Here we look at 7 crystals of space group P-3m1 that contain tin. Their formation energy, density of states near the Fermi level and mean nearest-neighbour distance were calculated with r2SCAN, using the unnamed plane-wave code, and are collected in the table. No calculation is needed for the mean atomic mass, which is determined by the formula alone.

```
crystal	formation energy (eV/atom)	mean atomic mass (u)	DOS within 0.2 eV of the Fermi level (states/eV per atom)	mean nearest-neighbour distance (Å)
CoCuSn2	0.074	89.97	0.6	2.558
NiCuSn2	-0.111	89.91	0.4	2.570
AgPdSn2	-0.212	112.93	0.3	2.755
AuPdSn2	-0.331	135.20	0.3	2.767
CuPdSn2	-0.247	101.85	0.3	2.677
CaGe2Sn2	-0.192	84.55	0.3	2.843
CuAuPd2Sn2	-0.218	118.46	0.3	2.712
```

- In this set, no crystal has a mean nearest-neighbour distance above that of CaGe2Sn2 (2.843 Å), and none has one below that of CoCuSn2 (2.558 Å).
- If we order the crystals by density of states near the Fermi level, the mean nearest-neighbour distance mostly falls along the list.
- Consider CuPdSn2 2.677 Å, AgPdSn2 2.755 Å, AuPdSn2 2.767 Å. Here a single element moves down its group, and the mean nearest-neighbour distance grows at each step.